# Computed Fermi velocity and volume per atom across crystals of space group I4/mmm

The table below lists the Fermi velocity and volume per atom of 10 crystals of space group I4/mmm, all calculated with optB88-vdW in SIESTA.

```
crystal  mean Fermi velocity (×10⁵ m/s)  volume per atom (Å³)
SrGe2                             4.741                  29.6
SrSi2                             5.034                  28.6
In                               13.771                  28.2
Cd2Pd                            10.186                  18.7
NbGa3                             3.258                  16.4
TiGa3                             5.420                  16.2
NbSi2                             6.624                  15.2
TaAl2Ni                           2.545                  15.0
NiCu2Ag                           5.710                  13.1
MoN                               4.701                  11.8
```

The Fermi velocity spans from 2.545 ×10⁵ m/s for TaAl2Ni up to 13.771 ×10⁵ m/s for In. There is no clear link between the Fermi velocity and the volume per atom in these results. The Fermi velocity hardly separates SrGe2 from MoN (4.741 ×10⁵ m/s against 4.701 ×10⁵ m/s), while the volume per atom does, at 29.6 Å³ and 11.8 Å³.